### Values of minimum direct gap, electron affinity and ionisation energy in films that contain gallium

This entry gives the calculated minimum direct gap, electron affinity and ionisation energy for 10 films that contain gallium, obtained with PBE0@PBE in GPAW. The geometries rest on a prior relaxation with PBE, a different method from the one used for the values.

| crystal | crystal structure | film | minimum direct gap (eV) | electron affinity (eV) | ionisation energy (eV) |
|---|---|---|---|---|---|
| TaGaC2(11-20) | R3m | 8.6 Å | 2.13 | 3.062 | 5.0 |
| Ga3AlAs4(11-20) | P3m1 | 8.1 Å | 2.79 | 3.297 | 6.0 |
| AlGa2As2P(11-20) | P3m1 | 8.0 Å | 2.88 | 3.496 | 6.0 |
| GaP(110) | zinc blende | 15.6 Å | 3.13 | 3.598 | 6.1 |
| GaAs(10-10) | wurtzite | 17.5 Å | 1.90 | 3.678 | 5.6 |
| Al2GaSb3(11-20) | P3m1 | 8.8 Å | 2.35 | 3.489 | 5.4 |
| GaAlP2(11-20) | P3m1 | 3.9 Å | 3.70 | 3.147 | 6.7 |
| GaInAsP(11-20) | P3m1 | 8.3 Å | 2.62 | 3.365 | 6.0 |
| GaAlN2(010) | Cm | 4.8 Å | 3.52 | 3.195 | 6.7 |
| GaInP2(11-20) | R3m | 6.1 Å | 2.10 | 4.174 | 6.1 |

GaAlP2(11-20) shows the largest minimum direct gap in the table, at 3.70 eV, while GaAs(10-10) shows the smallest minimum direct gap, at 1.90 eV. A higher ionisation energy generally goes along with a larger minimum direct gap in this table, although the trend is not strict. Compared with Ga3AlAs4(11-20), GaInP2(11-20) has a higher ionisation energy (6.1 eV against 6.0 eV) and still a minimum direct gap that is smaller (2.10 eV against 2.79 eV). The mean minimum direct gap is 3.05 eV for the 5 crystals that contain aluminium and 2.38 eV for all other entries.